Computed maximum atomic spin moment and volume per atom of crystals that contain hafnium

The following 9 crystals that contain hafnium were calculated with PBE. The program was VASP 6.6.1. The table shows their maximum atomic spin moment and volume per atom. The mean atomic mass is not a result of the calculations. It follows directly from the formula.

| crystal | structure | mean atomic mass (u) | max. spin moment of an atom (μB) | volume per atom (Å³) |
|---|---|---|---|---|
| HfV2MoO8 | Cmmm | 42.03 | 1.38 | 11.10 |
| HfTi2WO8 | P-4m2 | 48.84 | 0.57 | 12.60 |
| Hf2Ti2Ni4Si7 | I4/mmm | 58.94 | 0.00 | 13.60 |
| Hf3Cr3CN5 | P3m1 | 64.46 | 2.61 | 10.44 |
| Zr2Hf2Cr3Fe5 | P6_3/mmc | 81.22 | 1.87 | 14.50 |
| Hf5Co9As7 | Amm2 | 92.73 | 1.36 | 14.39 |
| Hf3Cr2Ga3 | P6_3/mcm | 106.08 | 1.57 | 16.80 |
| Hf4Fe2B | Fd-3m | 119.49 | 1.46 | 16.68 |
| Hf8MnCo2Ni | C222 | 138.28 | 0.00 | 18.12 |

No clear connection between the maximum atomic spin moment and the volume per atom can be seen here. The crystals HfV2MoO8 and Hf5Co9As7 have almost equal maximum atomic spin moment (1.38 μB and 1.36 μB). Yet their volume per atom is clearly different (11.10 Å³ and 14.39 Å³).